## Calculated minimum direct gaps for crystals of two elements

The following table gives the minimum direct gaps for 10 crystals of two elements. These values come from AM05 calculations carried out in Quantum ESPRESSO. The geometries entering these calculations had been relaxed with PBEsol. The mean atomic mass follows from the formula alone and does not depend on the calculations.

| crystal | structure | mean atomic mass (u) | minimum direct gap (eV) |
|---|---|---|---|
| ZrO2 | C2/m | 41 | 4.655 |
| SbO2 | C2/c | 51 | 2.314 |
| KCl | rock salt | 37 | 5.339 |
| GaP | wurtzite | 50 | 1.308 |
| TiO2 | rutile | 27 | 1.872 |
| BP | wurtzite | 21 | 2.664 |
| TiO2 | C2/m | 27 | 3.026 |
| Ca3P2 | P-3m1 | 36 | 1.657 |
| Sc2O3 | C2/m | 28 | 3.942 |
| HfO2 | P2_1/c | 70 | 4.110 |

The minimum direct gap and the mean atomic mass show no clear relation in this set. Values of the minimum direct gap lie between 1.308 eV, for GaP, and 5.339 eV, for KCl. The 3 crystals that contain phosphorus have a mean minimum direct gap of 1.876 eV, compared with 3.608 eV for the others.